For 9 crystals of space group Cmmm that contain carbon, the lattice parameter b and lattice parameter a were calculated with PBE, using CP2K, and are listed in the table. The mean atomic mass comes from the formula of each crystal rather than from the calculations.

```
crystal,b (Å),a (Å),mean atomic mass (u)
Hf4CN3,9.1047,6.442,96.0
Ti2Ta2CN,7.2174,7.084,80.6
TiTaC,7.2586,7.145,80.3
TiTa3C4,8.8542,6.258,79.8
Ta3AlC4,8.8425,6.228,77.2
Nb4CN3,8.9114,6.310,53.2
PbC3O8,6.2858,4.870,30.9
Ti4CN3,8.5490,6.048,30.7
TiCO4,6.2911,6.299,20.6
```

The lattice parameter a is largest for TiTaC and smallest for PbC3O8, with values of 7.145 Å and 4.870 Å. As a rule, the mean atomic mass is higher where the lattice parameter a is larger, though the trend is not strict. One exception is TiTaC. Its lattice parameter a of 7.145 Å is larger than the 6.442 Å of Hf4CN3, but its mean atomic mass, 80.3 u, is lower than that of Hf4CN3, 96.0 u. A further case is Nb4CN3 compared with TiTa3C4. Although Nb4CN3 has the larger lattice parameter a (6.310 Å versus 6.258 Å), its mean atomic mass is lower, at 53.2 u versus 79.8 u. The lattice parameter a of TiTa3C4, 6.258 Å, is close to the 6.299 Å of TiCO4. Their values of the mean atomic mass are well apart, 79.8 u and 20.6 u.